# Fermi velocity and mean nearest-neighbour distance of crystals that contain selenium

Here you will find calculated values of the Fermi velocity and mean nearest-neighbour distance for 13 crystals that contain selenium. The calculations were done with LDA in VASP.

| crystal | structure | mean Fermi velocity (×10⁵ m/s) | mean nearest-neighbour distance (Å) |
|---|---|---|---|
| NiSe | P4_2/mmc | 2.24 | 2.2757 |
| MgHgTeSe | P4/mmm | 7.79 | 2.8585 |
| PtSe | P4_2/mmc | 2.25 | 2.4147 |
| ZrTeSe | P3m1 | 4.47 | 2.7258 |
| PdSe | P4_2/mmc | 2.61 | 2.4127 |
| HfSe2 | fluorite | 5.67 | 2.7799 |
| CoSe | NiAs type | 3.29 | 2.3967 |
| MgCdTeSe | P4/mmm | 5.86 | 2.8504 |
| PdTeSe | P3m1 | 6.45 | 2.5841 |
| SeS | P4/mmm | 14.56 | 2.6163 |
| ZnPbSeS | P4/mmm | 7.50 | 2.7733 |
| ReTeSe | R3m | 3.39 | 2.5669 |
| CrCuSe2 | R3m | 2.05 | 2.3582 |

The Fermi velocity ranges from 2.05 ×10⁵ m/s for CrCuSe2 to 14.56 ×10⁵ m/s for SeS. Looking at the Fermi velocity and the mean nearest-neighbour distance side by side, the two tend to rise together. Compare SeS with MgCdTeSe. Although SeS has the higher Fermi velocity (14.56 ×10⁵ m/s, against 5.86 ×10⁵ m/s for MgCdTeSe), its mean nearest-neighbour distance of 2.6163 Å is smaller than the 2.8504 Å of MgCdTeSe. Along NiSe 2.24 ×10⁵ m/s, PdSe 2.61 ×10⁵ m/s, PtSe 2.25 ×10⁵ m/s, where one element is exchanged for the one below it in the same group, the Fermi velocity changes direction along the way.